**Calculated surface energy, mean nearest-neighbour distance and band gap for films that contain phosphorus**

We calculated the surface energy, mean nearest-neighbour distance and band gap of 11 films that contain phosphorus with PBEsol. The calculations were run in VASP 6.6.1, and the results are collected in the table below.

| crystal | crystal structure | film | surface energy (J/m²) | mean nearest-neighbour distance (Å) | band gap (eV) |
|---|---|---|---|---|---|
| Ga3InAs2P2(010) | Cm | 4.0 Å | 0.579 | 2.3522 | 1.62 |
| Al3P2N(11-20) | P3m1 | 7.2 Å | 0.581 | 2.0895 | 1.50 |
| Ga3Sb2P(100) | Imm2 | 8.3 Å | 0.586 | 2.4399 | 0.74 |
| GaBP2(11-20) | R3m | 3.5 Å | 0.608 | 1.9780 | 1.51 |
| Ga3AsP2(100) | I-4m2 | 3.9 Å | 0.644 | 2.3039 | 1.69 |
| Al4GaSb3P2(11-20) | R3m | 6.2 Å | 0.660 | 2.5001 | 0.00 |
| Ga2In3As2P3(010) | Imm2 | 6.1 Å | 0.719 | 2.4735 | 0.00 |
| CaZn2P2(10-11) | P-3m1 | 12.3 Å | 1.039 | 2.4629 | 0.86 |
| Ni2P(10-10) | P-62m | 10.1 Å | 1.457 | 2.2019 | 0.00 |
| Rh2P(111) | antifluorite | 15.8 Å | 1.827 | 2.3637 | 0.00 |
| Nb2AsP(100) | Imm2 | 5.0 Å | 2.691 | 2.4714 | 0.00 |

The band gap and the surface energy tend to run in opposite directions here. Where the band gap is larger, the surface energy is mostly lower. One exception is Ga3AsP2(100). Its band gap is larger than that of Al3P2N(11-20) (1.69 eV against 1.50 eV), yet its surface energy is higher (0.644 J/m² against 0.581 J/m²).